The table lists maximum atomic spin moment and gap between filled and empty levels for 8 point defects in crystals that contain silicon. All values were calculated with WC in GPAW 26.7.0. Structure relaxation used a different method: PBEsol.

| crystal | crystal structure | defect | max. spin moment of an atom (μB) | gap between filled and empty levels (eV) |
|---|---|---|---|---|
| SiGeO4 | P2_1 | Ge vacancy, cell of 23 atoms | 0.6 | 1.117 |
| Si2N2O | Cmc2_1 | S-doped, cell of 30 atoms | 0.2 | 0.903 |
| SiO2 | C2 | Si vacancy (site 1 of 3), cell of 23 atoms | 0.4 | 0.327 |
| Si2GeN4 | Cc | N vacancy (site 4 of 4), cell of 27 atoms | 0.2 | 0.169 |
| ZnSiO3 | Ibam | 25% In | 0.2 | 0.028 |
| Si3N4 | I-43d | N vacancy, cell of 27 atoms | 0.1 | 0.000 |
| Si5SnC6 | P3m1 | Si vacancy (site 3 of 5), cell of 47 atoms | 0.1 | 0.000 |
| MgSiN2 | I-42d | 25% Al | 0.1 | 0.000 |

Split the table by whether the crystals contain oxygen. The 4 that do average 0.594 eV in gap between filled and empty levels. The rest average 0.042 eV. Sorting by maximum atomic spin moment roughly sorts by gap between filled and empty levels too. The crystals with a larger maximum atomic spin moment mostly show a larger gap between filled and empty levels. The Si vacancy in SiO2 goes against this trend. Its maximum atomic spin moment is larger than that of S-doped Si2N2O, 0.4 μB against 0.2 μB. Yet its gap between filled and empty levels is smaller, 0.327 eV against 0.903 eV.